### Computed minimum direct gaps of crystals that contain indium

The following minimum direct gaps of 11 crystals that contain indium were calculated with SIESTA at the LDA level. The crystal structures were relaxed beforehand with PBEsol. Values of mean atomic mass come from the chemical formula rather than from the calculations.

```
crystal            mean atomic mass (u)  minimum direct gap (eV)
AlInC3N6 (R3c)                       24                      2.3
GaInC3N6 (R3c)                       28                      1.9
Al3InN4 (P3m1)                       31                      1.4
Al2GaInN4 (Cm)                       37                      2.0
Al2Ga3InN6 (P3m1)                    38                      1.2
MgGaInO4 (R3m)                       39                      2.2
Sc3In2N5 (C2/m)                      43                      1.3
In2O3 (R3m)                          56                      0.8
GaIn3N4 (R-3m)                       59                      0.3
Al2InAs3 (P3m1)                      66                      0.9
AlInTeC (R3m)                        70                      0.7
```

The minimum direct gap tends to run against the mean atomic mass: a higher mean atomic mass usually comes with a smaller minimum direct gap. The tendency does not hold for MgGaInO4 and Al3InN4. With a higher mean atomic mass (39 u against 31 u), MgGaInO4 still has a larger minimum direct gap (2.2 eV against 1.4 eV). The minimum direct gap of AlInC3N6, 2.3 eV, is the largest minimum direct gap listed, while that of GaIn3N4, 0.3 eV, is the smallest minimum direct gap.